The following values of mean nearest-neighbour distance, maximum zone-centre phonon frequency without LO shift and density were obtained from MACE-MPA-0 calculations in MACE 0.3.16 for 11 crystals of space group P3m1 that contain nitrogen. The column of mean atomic mass requires no calculation, as it is determined by the formula. Calculations of this kind do not show whether all of these crystals can be made, and some of them exist only on paper.

```
crystal      mean nearest-neighbour distance (Å)  mean atomic mass (u)  max. phonon at Γ, no LO shift (cm⁻¹)  density (g/cm³)
ZrTiMoN3                                    2.18                    46                                 481.9             7.11
HfNb4VN6                                    2.18                    57                                 497.6             8.80
HgSiAsN                                     2.04                    79                                 805.3             6.85
YIn4B3N8                                    1.85                    43                                1075.7             5.78
TiMoCN                                      2.16                    42                                 529.0             6.94
HfTa4NbC2N4                                 2.23                    90                                 485.3            13.27
ScAl5N6                                     1.92                    22                                 796.6             3.22
Ti3Al2MoN2                                  2.26                    40                                 517.0             5.09
Ta2Mo2CN3                                   2.20                    76                                 543.0            11.75
ZrHfNb2N4                                   2.24                    64                                 620.9             9.39
TaMo5N6                                     1.99                    62                                 550.3             8.50
```

Crystals with a higher mean atomic mass tend to have a higher density as well. One exception concerns HgSiAsN and HfNb4VN6. The mean atomic mass is higher for HgSiAsN (79 u) than for HfNb4VN6 (57 u), while the density of HgSiAsN, at 6.85 g/cm³, is lower than that of HfNb4VN6, at 8.80 g/cm³.

The lower density of HgSiAsN compared with HfNb4VN6 arises because its atoms occupy more room (19.255 Å³ against 10.769 Å³ per atom). This outweighs their greater mass. The density ranges from 3.22 g/cm³ for ScAl5N6 to 13.27 g/cm³ for HfTa4NbC2N4. The 3 crystals that contain tantalum have a mean density of 11.17 g/cm³, while the others have a mean of 6.65 g/cm³.